# Nickel-doped crystals and their change in volume per atom and distance to the site's neighbours

This table covers 11 nickel-doped crystals. For each, it gives the change in volume per atom and distance to the site's neighbours. We calculated them with SevenNet-l3i5 in SevenNet 0.13.0.

```
crystal     crystal structure                      defect  change in volume (%)  mean distance to neighbours (Å)
HfCo2             cubic Laves  Ni-doped, cell of 24 atoms                 0.068                           2.4433
Hf4Co7Ge6               Im-3m  Ni-doped, cell of 34 atoms                -0.018                           2.5179
MgZn2O3                P6_3mc  Ni-doped, cell of 36 atoms                -0.096                           2.0105
Ga4CdO7                  C2/c  Ni-doped, cell of 24 atoms                -0.128                           1.8609
LaCuO2                   R-3m  Ni-doped, cell of 32 atoms                -0.225                           1.7864
Zn2InCuSe4              I-42m  Ni-doped, cell of 32 atoms                -0.533                           2.3534
BaCu2O2              I4_1/amd  Ni-doped, cell of 30 atoms                -0.606                           1.8146
Cu3Sn                P6_3/mmc  Ni-doped, cell of 24 atoms                -0.655                           2.7146
SrTiO3                 I4/mcm  Ni-doped, cell of 40 atoms                -1.395                           1.9110
Ga5Pd                  I4/mcm  Ni-doped, cell of 24 atoms                -2.053                           2.6199
CdS                  wurtzite  Ni-doped, cell of 36 atoms                -2.158                           2.3017
```

The distance to the site's neighbours and the change in volume per atom show no clear relation in this table. In this table, the change in volume per atom of Ni-doped HfCo2 is the largest, at 0.068 %. That of Ni-doped CdS is the smallest, at -2.158 %.